The table lists 9 crystals that contain magnesium with their Young's modulus, volume per atom and bulk modulus, calculated with MACE-MPA-0 in MACE.

| crystal | structure | Young's modulus (GPa) | volume per atom (Å³) | bulk modulus (GPa) |
|---|---|---|---|---|
| Mg2Sb3AsO12 | Cmm2 | 246.2 | 11.1 | 167.3 |
| MgBe3O4 | Amm2 | 177.3 | 8.6 | 156.2 |
| MgCd4O5 | I-4 | 63.6 | 15.9 | 96.4 |
| Mg12Co5Ni | C222 | 65.9 | 17.2 | 63.5 |
| Mg3Cu3As4 | P-43m | 55.6 | 20.3 | 63.5 |
| MgInPO5 | P2_1/c | 58.8 | 13.3 | 59.2 |
| MgZn4CdTe6 | C2 | 45.0 | 31.7 | 41.8 |
| Mg6Te5Se | P31m | 34.9 | 33.1 | 36.0 |
| Sr3CaMg8 | P3m1 | 40.2 | 30.7 | 25.6 |

Among these crystals, Sr3CaMg8 has the lowest bulk modulus, 25.6 GPa, while that of Mg2Sb3AsO12 is highest, 167.3 GPa. The Young's modulus and the bulk modulus tend to rise together: a higher Young's modulus usually means a higher bulk modulus.

Mg12Co5Ni and MgCd4O5 go against this tendency: Mg12Co5Ni has the higher Young's modulus (65.9 GPa against 63.6 GPa), yet its bulk modulus, 63.5 GPa, is lower than that of MgCd4O5, 96.4 GPa. Averaged over the 4 crystals that contain oxygen, the bulk modulus is 119.8 GPa. For the remaining crystals the mean is 46.1 GPa.

These results say nothing about whether each crystal can be made. Several exist only as calculated structures.